### Table of maximum atomic spin moment and degree of spin polarisation near the Fermi level for crystals that contain palladium

We calculate the maximum atomic spin moment and degree of spin polarisation near the Fermi level of 14 crystals that contain palladium with r2SCAN, using Quantum ESPRESSO 7.5, and collect the results below. These calculations use structures previously relaxed with PBEsol.

```json
[
  {"crystal": "Ni3Pd (Cu3Au type)", "max. spin moment of an atom (μB)": 0.80, "degree of spin polarisation (%)": 82.67},
  {"crystal": "Ni2Pd (P-6m2)", "max. spin moment of an atom (μB)": 0.88, "degree of spin polarisation (%)": 83.75},
  {"crystal": "NiPd (P-3m1)", "max. spin moment of an atom (μB)": 0.89, "degree of spin polarisation (%)": 79.67},
  {"crystal": "Co2Pd (P-6m2)", "max. spin moment of an atom (μB)": 2.19, "degree of spin polarisation (%)": 69.32},
  {"crystal": "CoPd (P4/mmm)", "max. spin moment of an atom (μB)": 2.21, "degree of spin polarisation (%)": 68.69},
  {"crystal": "Fe6NiPd (P4/mmm)", "max. spin moment of an atom (μB)": 3.12, "degree of spin polarisation (%)": 60.67},
  {"crystal": "Fe6PdPt (P4/mmm)", "max. spin moment of an atom (μB)": 3.16, "degree of spin polarisation (%)": 76.07},
  {"crystal": "Fe2Pd (P-6m2)", "max. spin moment of an atom (μB)": 3.21, "degree of spin polarisation (%)": 71.42},
  {"crystal": "Fe5Co4Pd (P4/mmm)", "max. spin moment of an atom (μB)": 3.28, "degree of spin polarisation (%)": 22.35},
  {"crystal": "Fe4Ni2PdPt (Pmm2)", "max. spin moment of an atom (μB)": 3.29, "degree of spin polarisation (%)": 57.84},
  {"crystal": "Fe3PdPt (P4mm)", "max. spin moment of an atom (μB)": 3.33, "degree of spin polarisation (%)": 57.96},
  {"crystal": "FePd (CsCl type)", "max. spin moment of an atom (μB)": 3.43, "degree of spin polarisation (%)": 74.44},
  {"crystal": "MnFe6Pd (P4/mmm)", "max. spin moment of an atom (μB)": 3.54, "degree of spin polarisation (%)": 61.72},
  {"crystal": "BaMnPd2 (P4/mmm)", "max. spin moment of an atom (μB)": 4.31, "degree of spin polarisation (%)": 19.42}
]
```

BaMnPd2 tops the table in maximum atomic spin moment with 4.31 μB. Ni3Pd sits at the bottom with 0.80 μB. The degree of spin polarisation near the Fermi level and the maximum atomic spin moment mostly move in opposite directions across the table. Compare FePd and Fe6NiPd. The degree of spin polarisation near the Fermi level of FePd is higher, 74.44 % against 60.67 %, yet its maximum atomic spin moment of 3.43 μB is larger than the 3.12 μB of Fe6NiPd. The mean maximum atomic spin moment is 3.29 μB over the 8 crystals that contain iron and 1.88 μB over the others.